For 11 films that contain nickel, the work function, surface energy and density of states near the Fermi level were calculated with PBEsol using GPAW 26.7.0, and the results are collected in the table below.

```
crystal        crystal structure    film  work function (eV)  surface energy (J/m²)  DOS within 0.2 eV of the Fermi level (states/eV per atom)
BaNiS2(100)               P4/nmm   4.3 Å               4.035                  0.677                                                       0.89
Ni3Bi4(001)                 C2/m  10.9 Å               4.157                  0.428                                                       0.62
Al4Ni3Pt(100)               Cmmm  14.6 Å               4.322                  2.325                                                       0.44
SrNi2Ge2(101)             I4/mmm  11.5 Å               4.406                  1.182                                                       0.67
KNi2Se2(100)              I4/mmm   3.9 Å               4.412                  0.400                                                       0.78
NiAg2Sn(100)              Pmn2_1   4.6 Å               4.431                  0.926                                                       0.58
NiSbS(001)                 P2_13   8.8 Å               4.609                  0.617                                                       0.44
NiGe(100)                   Pnma  10.6 Å               4.691                  2.037                                                       0.45
NiIrGe2(010)              P2_1/m   7.2 Å               4.762                  1.823                                                       0.56
NiS2(001)                   Pa-3  11.0 Å               4.952                  0.328                                                       0.69
BeNi(110)              CsCl type   5.5 Å               5.159                  2.587                                                       0.43
```

Of the crystals in the table, BeNi(110) has the highest surface energy (2.587 J/m²) and NiS2(001) the lowest (0.328 J/m²). Crystals with a higher density of states near the Fermi level tend to have a lower surface energy, although the relation is not strict. Compared with NiSbS(001), SrNi2Ge2(101) has the higher density of states near the Fermi level (0.67 states/eV per atom against 0.44 states/eV per atom) and nevertheless the higher surface energy (1.182 J/m² against 0.617 J/m²), contrary to the tendency. The mean surface energy is 0.541 J/m² for the 3 crystals that contain sulfur and 1.464 J/m² for those that do not.